For 8 films that contain nitrogen, the electron affinity and ionisation energy were calculated with RPBE in SIESTA. The values are given below. The crystal structures had been relaxed beforehand with PBEsol.

```
crystal,crystal structure,film,electron affinity (eV),ionisation energy (eV)
Al2GaN3(100),Cmc2_1,14.1 Å,2.77,5.7
GaInN2(11-20),P3m1,5.0 Å,4.21,4.9
AlN(110),zinc blende,10.8 Å,2.78,5.4
Sn3N4(0001),P6_3/m,5.2 Å,5.20,5.3
Al5AsP2N2(11-20),R3m,5.4 Å,4.38,4.9
BN(110),zinc blende,14.0 Å,4.02,6.6
Y2AlInN4(11-20),P3m1,9.0 Å,2.09,3.3
ZnGeN2(010),P2_1/c,9.6 Å,3.95,5.6
```

No tendency linking the ionisation energy to the electron affinity can be made out from these values. The electron affinity ranges from 2.09 eV for Y2AlInN4(11-20) to 5.20 eV for Sn3N4(0001). A mean electron affinity of 3.00 eV is found for the 4 crystals that contain aluminium, against 4.34 eV for the rest.